The entries of the following table give the volume per atom and formation energy of 11 crystals that contain lead, as computed with WC in GPAW 26.7.0.

```
crystal,structure,volume per atom (Å³),formation energy (eV/atom)
SiPb2O4,I4/mmm,12.74,-1.688
Ti2SnPbO6,P4mm,12.94,-2.352
BaZrSnPbO6,F-43m,14.03,-2.432
SrCu4PbO4,I-4m2,14.50,-0.998
SiPb6O8,F-43m,19.65,-1.450
Ba3PbO4,Amm2,20.29,-2.225
Lu2Pd2Pb,P4/mbm,20.93,-0.825
PbF3,Fm-3m,22.31,-2.088
CdPbS2,Pmn2_1,23.55,-0.496
Ge3Pb,P-4m2,27.03,0.178
Pb3Te2Se,I4/mmm,31.66,-0.404
```

The formation energy and the volume per atom broadly rise together. Where the formation energy is higher, the volume per atom is usually larger too. A counterexample is provided by SrCu4PbO4, whose formation energy of -0.998 eV/atom is higher than the -2.088 eV/atom of PbF3, while its volume per atom of 14.50 Å³ is smaller than that of PbF3, which is 22.31 Å³. Another such case concerns SiPb2O4 and BaZrSnPbO6. Of the two, SiPb2O4 has the higher formation energy, -1.688 eV/atom as opposed to -2.432 eV/atom. Even so, its volume per atom is smaller, with 12.74 Å³ for SiPb2O4 and 14.03 Å³ for BaZrSnPbO6. The 6 crystals that contain oxygen have a mean volume per atom of 15.69 Å³, while the mean for the remaining crystals is 25.10 Å³.